## Calculated minimum direct gap, maximum zone-centre phonon frequency without LO shift and volume per atom for crystals of space group R-3m that contain chlorine

For 13 crystals of space group R-3m that contain chlorine, the table gives the minimum direct gap, maximum zone-centre phonon frequency without LO shift and volume per atom as calculated with PBEsol in VASP.

| crystal | minimum direct gap (eV) | max. phonon at Γ, no LO shift (cm⁻¹) | volume per atom (Å³) |
|---|---|---|---|
| K4BrCl3 | 4.54 | 187.63 | 31.608 |
| BaZnCl2F2 | 3.24 | 426.70 | 23.041 |
| CsICl2 | 2.50 | 263.81 | 34.335 |
| NaInCl4 | 2.36 | 305.84 | 23.674 |
| Mg2NCl | 2.36 | 469.42 | 13.849 |
| Ca2NCl | 2.24 | 431.16 | 18.526 |
| Li5NCl2 | 2.08 | 657.60 | 13.300 |
| InAgCl2 | 2.07 | 185.77 | 24.508 |
| Tl2BrCl | 1.94 | 127.44 | 33.421 |
| Sr2NCl | 1.77 | 387.50 | 22.452 |
| Ba2PCl | 1.04 | 221.90 | 33.920 |
| Cs2Cd2Br3Cl3 | 0.96 | 249.97 | 30.607 |
| Ba2NCl | 0.90 | 359.89 | 26.725 |

The maximum zone-centre phonon frequency without LO shift is highest for Li5NCl2 and lowest for Tl2BrCl: 657.60 cm⁻¹ against 127.44 cm⁻¹. Where the maximum zone-centre phonon frequency without LO shift is higher, the volume per atom tends to be smaller.

Compare CsICl2 and InAgCl2. The maximum zone-centre phonon frequency without LO shift of CsICl2 is higher, 263.81 cm⁻¹ against 185.77 cm⁻¹, but its volume per atom is larger: 34.335 Å³ against 24.508 Å³. We follow one element down its group in Mg2NCl 469.42 cm⁻¹, Ca2NCl 431.16 cm⁻¹, Sr2NCl 387.50 cm⁻¹, Ba2NCl 359.89 cm⁻¹. The maximum zone-centre phonon frequency without LO shift falls at every step. If we take the 5 crystals that contain nitrogen, their maximum zone-centre phonon frequency without LO shift averages 461.11 cm⁻¹. The rest average 246.13 cm⁻¹.